**Computed longitudinal speed of sound, Debye temperature and mean nearest-neighbour distance of crystals that contain vanadium**

The table below holds calculated values of longitudinal speed of sound, Debye temperature and mean nearest-neighbour distance for 15 crystals that contain vanadium. All of them come from r2SCAN runs in the unnamed plane-wave code.

```
crystal	structure	longitudinal speed of sound (km/s)	elastic Debye temperature (K)	mean nearest-neighbour distance (Å)
Ta2VB6	R-3m	7.74	753	1.9567
VMoC	P3m1	7.82	655	2.0502
VN	WC type	10.72	1068	2.0527
TiVCN	P3m1	9.41	820	2.0772
Ti2VC2N	I4mm	10.32	975	2.0980
ZrVN	P4/nmm	7.94	657	2.1133
VW2MoC4	Pmm2	7.59	679	2.1708
Ta3VC4	Cmmm	7.09	640	2.1866
HfVB2	P4/mmm	6.33	533	2.2730
V6SnSb	Pm-3	5.89	389	2.5080
Ti2V2Si4As3P	I4mm	7.48	615	2.5293
VFeBi	half-Heusler	4.40	240	2.5508
Nb5VCoRh	Pmm2	6.14	426	2.5707
V2CrRh5	Amm2	6.20	465	2.6255
NbVMo	I4mm	5.28	225	2.6813
```

A higher Debye temperature tends to go with a smaller mean nearest-neighbour distance. Compare Ti2VC2N with VMoC: Ti2VC2N has the higher Debye temperature (975 K versus 655 K) but the larger mean nearest-neighbour distance (2.0980 Å versus 2.0502 Å). NbVMo has the largest mean nearest-neighbour distance in the table, 2.6813 Å, and Ta2VB6 the smallest, 1.9567 Å.

Calculations of this kind do not show whether all of these crystals can be made, and some of them exist only on paper.